Maximum shift of a host atom, outward shift of the neighbours and defect formation energy across a set of oxygen vacancies

For 9 oxygen vacancies the table gives maximum shift of a host atom, outward shift of the neighbours and defect formation energy. The numbers were calculated with MACE-MPA-0+D3(BJ), run in MACE 0.3.16.

```
crystal    crystal structure                                                                              defect  max. shift of a host atom (Å)  mean outward shift of neighbours (Å)  defect formation energy (eV)
Y2O3                    R-3c                                                         O vacancy, cell of 29 atoms                           0.14                                 0.118                           6.9
LaTaO4                P2_1/c                                           O vacancy (site 1 of 4), cell of 23 atoms                           0.14                                 0.087                           6.6
ZrHfO4                    Pc                                           O vacancy (site 1 of 4), cell of 23 atoms                           0.09                                 0.039                           6.5
MgZn2O3                P-3m1                                          O vacancy (next to 6 Zn), cell of 23 atoms                           0.61                                -0.094                           4.9
SnO2                    Cmmm  O vacancy (site 1 of 2), −2.4% biaxial strain in the (110) plane, cell of 23 atoms                           0.16                                -0.116                           4.5
MgZnO2                 P-4m2                                                         O vacancy, cell of 31 atoms                           0.33                                -0.172                           5.4
MgZn4O5                  R3m                                           O vacancy (site 1 of 5), cell of 29 atoms                           0.35                                -0.242                           4.3
Hf3GeO8                   C2                                           O vacancy (site 4 of 4), cell of 23 atoms                           0.93                                -0.321                           4.8
TiSnPb2O6               Amm2                                           O vacancy (site 4 of 5), cell of 29 atoms                           0.36                                -0.353                           3.8
```

As the outward shift of the neighbours goes up, the defect formation energy mostly goes up with it. The O vacancy in MgZn2O3 breaks this: its outward shift of the neighbours is larger than that of the O vacancy in MgZnO2, -0.094 Å against -0.172 Å, yet its defect formation energy is lower, 4.9 eV against 5.4 eV. The O vacancy in Y2O3 has the largest outward shift of the neighbours in the table, 0.118 Å, while the O vacancy in TiSnPb2O6 has the smallest, -0.353 Å. We treat the defects as neutral, with energies for atoms exchanged with the pure elements.